These are my PBEsol results from Quantum ESPRESSO for 10 crystals of space group P4/nmm, listing the longitudinal speed of sound, Poisson's ratio, bulk modulus and band gap of each.

| crystal | longitudinal speed of sound (km/s) | Poisson's ratio | bulk modulus (GPa) | band gap (eV) |
|---|---|---|---|---|
| RbMnSb | 2.9 | 0.23 | 21 | 0.667 |
| KMgBi | 3.0 | 0.24 | 22 | 0.462 |
| KZnSb | 3.2 | 0.28 | 27 | 0.000 |
| BaLiTeF | 3.7 | 0.26 | 38 | 2.531 |
| NaAlSi | 5.7 | 0.29 | 42 | 0.000 |
| NaZnAs | 4.0 | 0.27 | 43 | 0.408 |
| SrZnPF | 4.9 | 0.26 | 66 | 0.808 |
| BaCuSF | 4.4 | 0.30 | 70 | 1.474 |
| TiAg | 4.9 | 0.33 | 124 | 0.000 |
| WMo | 5.7 | 0.30 | 305 | 0.000 |

The Poisson's ratio and the bulk modulus follow each other fairly well: a higher Poisson's ratio mostly means a higher bulk modulus, with some exceptions. I'd point to KZnSb and SrZnPF as one exception. The Poisson's ratio is 0.28 for KZnSb and 0.26 for SrZnPF, while the bulk modulus is 27 GPa for KZnSb and 66 GPa for SrZnPF, so the bulk modulus of KZnSb is lower despite its higher Poisson's ratio. I get the highest Poisson's ratio for TiAg, 0.33, and the lowest Poisson's ratio for RbMnSb, 0.23.

Keep in mind that these calculations say nothing about whether every crystal here can be made. Some are only hypothetical.